The volume per atom and shear modulus of 12 crystals that contain sulfur were calculated with PBE, using the unnamed plane-wave code, and are given in the table. Whether each crystal can be made is not shown by calculations of this kind, and some are known only on paper.

```json
[
  {"crystal": "RuS2 (Pa-3)", "volume per atom (Å³)": 15.022, "shear modulus (GPa)": 122.24},
  {"crystal": "Cu2S (Cmcm)", "volume per atom (Å³)": 16.857, "shear modulus (GPa)": 20.35},
  {"crystal": "MgZnS2 (P4/mmm)", "volume per atom (Å³)": 17.274, "shear modulus (GPa)": 48.13},
  {"crystal": "MgHgS2 (P4/mmm)", "volume per atom (Å³)": 20.019, "shear modulus (GPa)": 27.37},
  {"crystal": "HfTiS4 (P2_12_12)", "volume per atom (Å³)": 20.857, "shear modulus (GPa)": 40.78},
  {"crystal": "ZrHfTi2S8 (P2)", "volume per atom (Å³)": 20.999, "shear modulus (GPa)": 39.11},
  {"crystal": "Ca4NbPS8 (C2/m)", "volume per atom (Å³)": 22.759, "shear modulus (GPa)": 26.21},
  {"crystal": "Zn5TeSe3S (Imm2)", "volume per atom (Å³)": 23.964, "shear modulus (GPa)": 26.90},
  {"crystal": "KYS2 (R-3m)", "volume per atom (Å³)": 26.175, "shear modulus (GPa)": 27.84},
  {"crystal": "KNaAu2S2 (Amm2)", "volume per atom (Å³)": 27.849, "shear modulus (GPa)": 4.52},
  {"crystal": "K3PSe2S2 (Fmm2)", "volume per atom (Å³)": 30.697, "shear modulus (GPa)": 7.35},
  {"crystal": "Nb2S5 (C2/m)", "volume per atom (Å³)": 30.974, "shear modulus (GPa)": 12.03}
]
```

Nb2S5 has the largest volume per atom at 30.974 Å³. RuS2 has the smallest volume per atom at 15.022 Å³. Crystals with a larger volume per atom mostly have a lower shear modulus, with some exceptions. ZrHfTi2S8 and Cu2S go against this: ZrHfTi2S8 has the larger volume per atom (20.999 Å³ against 16.857 Å³) but the higher shear modulus (39.11 GPa against 20.35 GPa). Mean volume per atom: 28.240 Å³ for the 3 crystals that contain potassium, 20.969 Å³ for the others.